**Computed density of states near the Fermi level, substitution energy, change in volume per atom and distance to the site's neighbours across aluminium-doped crystals that contain silicon**

So far, 14 aluminium-doped crystals that contain silicon have been calculated with r2SCAN in the unnamed plane-wave code, and their density of states near the Fermi level, substitution energy, change in volume per atom and distance to the site's neighbours are listed in the table.

```
crystal,crystal structure,defect,DOS within 0.4 eV of the Fermi level (states/eV per atom),substitution energy (eV),change in volume (%),mean distance to neighbours (Å)
Ni4Si3Ge,R3,"Al-doped, cell of 32 atoms",0.34,-1.72,-0.688,2.4509
Si3Ge2SnC2,P3m1,"Al-doped, cell of 32 atoms",0.07,-1.60,0.118,2.2859
VMo4Si2Ge,I4/mcm,"Al-doped, cell of 32 atoms",0.57,-0.45,0.013,2.6141
CoNi2Si6,Immm,"Al-doped, cell of 36 atoms",0.15,-0.43,0.587,2.3814
NiSi,Pnma,"Al-doped, cell of 32 atoms",0.25,-0.13,0.418,2.4730
CoNi3Si4,Pm,"Al-doped, cell of 32 atoms",0.28,0.10,0.454,2.4591
ZrTiSi2Ge2,C2,"Al-doped, cell of 36 atoms",0.35,0.16,0.498,2.9631
Si3Ge4Sn,Cm,"Al-doped, cell of 32 atoms",0.10,0.20,0.517,2.4863
Si11Pb,P3m1,"Al-doped, cell of 48 atoms",0.06,0.34,0.649,2.4214
HfTiSi2,Pmn2_1,"Al-doped, cell of 32 atoms",0.33,0.74,0.763,2.6738
Si4GeC2,R3m,"Al-doped, cell of 42 atoms",0.18,0.78,0.096,2.3188
ZrTiSi2,Pmn2_1,"Al-doped, cell of 32 atoms",0.37,0.80,0.793,2.6909
HfNi2Si2,I4/mmm,"Al-doped, cell of 25 atoms",0.41,1.01,1.308,2.4046
CoNiPt2Si4,Pm,"Al-doped, cell of 32 atoms",0.26,1.94,1.843,2.5926
```

With some exceptions, the crystals whose change in volume per atom is larger also show a higher substitution energy. The trend does not hold for Al-doped CoNi2Si6 and Al-doped Si4GeC2. Although Al-doped CoNi2Si6 has the larger change in volume per atom (0.587 % against 0.096 %), its substitution energy is lower: -0.43 eV against 0.78 eV. Each defect is neutral, and its energy is for atoms exchanged with the pure elements.